Effective hole mass and minimum optical phonon frequency of crystals of space group P-3m1

For 11 crystals of space group P-3m1 we have calculated the effective hole mass and minimum optical phonon frequency with PBE, and the runs were done in Quantum ESPRESSO. The results are tabulated below.

| crystal | hole mass (mₑ) | min. optical phonon at Γ (cm⁻¹) |
|---|---|---|
| BaCd2P2 | 0.162 | 66.50 |
| SrMg2As2 | 0.248 | 103.10 |
| NaAu3Se2 | 0.397 | −47.11 |
| Y2SeO2 | 0.658 | 133.41 |
| Na3ICl2 | 0.789 | 55.74 |
| KTlBr2 | 1.196 | 32.39 |
| KTlI2 | 1.227 | 32.57 |
| CsTlI2 | 1.298 | 24.46 |
| KTlCl2 | 1.347 | 34.19 |
| KNaCl2 | 1.532 | 89.27 |
| Ca2PbF6 | 4.865 | 67.22 |

Of the crystals listed, Y2SeO2 has the highest minimum optical phonon frequency, at 133.41 cm⁻¹, whilst NaAu3Se2 has the lowest, at −47.11 cm⁻¹. In this table there is no clear relation between minimum optical phonon frequency and effective hole mass. Although the minimum optical phonon frequency of BaCd2P2 (66.50 cm⁻¹) is close to that of Ca2PbF6 (67.22 cm⁻¹), the effective hole mass is quite different, 0.162 mₑ for BaCd2P2 and 4.865 mₑ for Ca2PbF6. Where the table gives a phonon frequency below zero, read it as imaginary: the structure is not stable in this form.